## Young's modulus, maximum zone-centre phonon frequency without LO shift and bulk modulus, crystals that contain yttrium

This table gives 9 crystals that contain yttrium with their Young's modulus, maximum zone-centre phonon frequency without LO shift and bulk modulus, calculated in the unnamed code with PBEsol.

| crystal | structure | Young's modulus (GPa) | max. phonon at Γ, no LO shift (cm⁻¹) | bulk modulus (GPa) |
|---|---|---|---|---|
| YSc3InN5 | R3m | 315 | 616.84 | 195.6 |
| Y2Sc5InN8 | P4/mmm | 331 | 625.73 | 194.4 |
| Y3Sc4AlN8 | Pmmm | 331 | 681.46 | 192.1 |
| YSc2AlN4 | Cm | 300 | 642.97 | 183.6 |
| LuYV2O8 | I-4 | 164 | 829.92 | 158.1 |
| Y2AlGaNi8 | Cmmm | 190 | 413.18 | 156.0 |
| YCuO2 | R-3m | 98 | 675.45 | 128.0 |
| Y2TaP3O | Immm | 128 | 578.41 | 119.1 |
| YMnAl | P4/nmm | 85 | 333.81 | 79.3 |

Bulk modulus spans from 79.3 GPa for YMnAl to 195.6 GPa for YSc3InN5. Crystals with a higher Young's modulus mostly have a higher bulk modulus, with some exceptions. Y3Sc4AlN8 and YSc3InN5 go against this: Y3Sc4AlN8 has the higher Young's modulus (331 GPa against 315 GPa) but the lower bulk modulus (192.1 GPa against 195.6 GPa). Crystals that contain scandium (4 of them) average 191.4 GPa in bulk modulus. The others average 128.1 GPa.

Whether each crystal can be made is not shown by calculations of this kind, and some are known only on paper.